Lattice parameter a and density of crystals with the cubic perovskite structure

We calculate the lattice parameter a and density of 14 crystals with the cubic perovskite structure with SCAN, using VASP 6.6.1, and collect the results below.

\begin{tabular}{lrr}
\hline
crystal & a (Å) & density (g/cm³) \\
\hline
KNbS3 & 4.8474 & 3.3 \\
SrZrO3 & 4.1444 & 5.3 \\
LaTiO3 & 3.9341 & 6.4 \\
CsCaBr3 & 5.6922 & 3.7 \\
PbZrO3 & 4.1544 & 8.0 \\
CsPbF3 & 4.7883 & 6.0 \\
KNbSe3 & 5.0874 & 4.7 \\
BaSnO3 & 4.1271 & 7.2 \\
CsGeCl3 & 5.2525 & 3.6 \\
HfPbO3 & 4.1047 & 10.4 \\
CsHgBr3 & 5.5905 & 5.4 \\
NbPbO3 & 4.0735 & 8.6 \\
BaPbO3 & 4.3160 & 8.1 \\
SnPbO3 & 4.0735 & 9.2 \\
\hline
\end{tabular}

At 10.4 g/cm³, the density of HfPbO3 is the highest in the set. KNbS3 has the lowest, 3.3 g/cm³. A larger lattice parameter a usually goes with a lower density in this set. HfPbO3 and LaTiO3 go the other way. HfPbO3 has the larger lattice parameter a, 4.1047 Å against 3.9341 Å, and still its density is higher, 10.4 g/cm³ against 6.4 g/cm³. Crystals that contain oxygen, 8 in all, average 7.9 g/cm³ in density, against 4.5 g/cm³ for the remainder.